This table gives the change in volume per atom and distance to the site's neighbours of 17 point defects in crystals that contain arsenic. Every value was computed with PBE using VASP.

| crystal | crystal structure | defect | change in volume (%) | mean distance to neighbours (Å) |
|---|---|---|---|---|
| Al6Sb2As3P | Cm | Se-doped, cell of 36 atoms | 0.175 | 2.61 |
| AlInBiAs | P3m1 | Ga-doped, cell of 36 atoms | 0.045 | 2.69 |
| TaAs | I4_1md | Ge-doped, cell of 36 atoms | −0.018 | 2.64 |
| AgBiAsI | R3m | 25% S | 0.703 | 3.05 |
| AlAs | zinc blende | 3.7% Zn | −0.008 | 2.48 |
| Al4AsN3 | P-43m | Si-doped, cell of 32 atoms | 1.486 | 2.53 |
| ZnAs | Pbca | 12.5% Ga | 1.972 | 2.68 |
| Al6SbAs2P3 | P3m1 | 12.5% Si | −0.137 | 2.40 |
| Al5GaAs6 | Pmm2 | 4.17% Se | 0.469 | 2.59 |
| GaIn3As2P2 | Cm | Pb-doped, cell of 32 atoms | 1.395 | 2.74 |
| Nb2AsP | Pc | Ta-doped, cell of 32 atoms | −0.029 | 2.59 |
| GaAs | zinc blende | Sb-doped, cell of 32 atoms | 1.528 | 2.63 |
| Al4AsP3 | P-4m2 | 12.5% Ge, +1.5% biaxial strain in the (001) plane | 0.365 | 2.50 |
| B2AsN | P-4m2 | 25% S | −2.349 | 1.97 |
| Ga2In2SbAs3 | R3m | 12.5% Sn | 2.080 | 2.78 |
| In3BAs4 | Pm | 16.7% Fe | −5.379 | 2.48 |
| Tl3AsSe3 | R3m | P-doped, cell of 28 atoms | −2.125 | 2.31 |

AgBiAsI with 25% S has the largest distance to the site's neighbours in the table, at 3.05 Å, and B2AsN with 25% S the smallest, at 1.97 Å. Across the table, distance to the site's neighbours mostly increases along with change in volume per atom, so a larger change in volume per atom tends to mean a larger distance to the site's neighbours. Si-doped Al4AsN3 and Ga-doped AlInBiAs run against this tendency: Si-doped Al4AsN3 has the larger change in volume per atom of the two (1.486 % against 0.045 %), yet its distance to the site's neighbours is smaller (2.53 Å against 2.69 Å).